### Comparison of crystals of space group P6_3mc by mean nearest-neighbour distance, elastic constant C44 and elastic constant C11

The table lists the mean nearest-neighbour distance, elastic constant C44 and elastic constant C11 of 9 crystals of space group P6_3mc, calculated with PBE in GPAW.

```
crystal  mean nearest-neighbour distance (Å)  C44 (GPa)  C11 (GPa)
GeSiC2                                  1.92      139.1      433.3
TiSiC2                                  1.93       52.7      334.7
MoSiC2                                  1.94       54.8      344.9
WSiC2                                   1.94       58.8      387.4
ZrSiC2                                  1.96       21.7      264.0
SiPbC2                                  1.98       77.8      265.5
NbAlC2                                  2.01       52.8      263.3
Ge3C                                    2.15       49.8      129.0
NaSnSb                                  3.05       10.7       46.6
```

Crystals with a larger mean nearest-neighbour distance tend to have a lower elastic constant C11. Compared with TiSiC2, WSiC2 has a larger mean nearest-neighbour distance (1.94 Å against 1.93 Å) but a higher elastic constant C11 (387.4 GPa against 334.7 GPa), contrary to the trend.